### A table of calculated volume per atom, net spin moment per atom and formation energy for crystals of three elements

Calculations with PBE in VASP gave the volume per atom, net spin moment per atom and formation energy for 12 crystals of three elements, which are tabulated below. Calculations with PBE generally overestimate volumes slightly, which leads to slightly low densities.

| crystal | structure | volume per atom (Å³) | net moment per atom (μB) | formation energy (eV/atom) |
|---|---|---|---|---|
| ZrCoGe | Pnma | 15.60 | 0.0 | -0.71 |
| NiMo9Si6 | I-42m | 14.12 | 0.0 | -0.38 |
| MnCoB3 | Cmcm | 7.65 | 0.4 | -0.33 |
| Cd2Co12Si7 | P-6 | 12.28 | 0.2 | -0.31 |
| LaV4Al8 | I4/mmm | 17.07 | 0.0 | -0.24 |
| Mn2Al8Ge | P2_1/c | 15.99 | 0.0 | -0.13 |
| MnInNi2 | P4_2/mmc | 14.08 | 1.1 | -0.06 |
| Cr2FeAs12 | P2_1/c | 19.48 | 0.3 | -0.05 |
| Ga2Fe3C | P4_132 | 10.90 | 0.7 | 0.04 |
| Na3MnIn2 | Fd-3m | 26.39 | 0.6 | 0.05 |
| Mn2FeSn2 | Pnma | 16.55 | 1.4 | 0.05 |
| Cr3Fe2B | P4_132 | 10.72 | 0.5 | 0.09 |

The data showed a general tendency for the formation energy to be higher where the net spin moment per atom was larger. The comparison of MnCoB3 with Mn2Al8Ge ran counter to this: a net spin moment per atom of 0.4 μB against 0.0 μB came with a formation energy of -0.33 eV/atom against -0.13 eV/atom, so the formation energy of MnCoB3 was lower.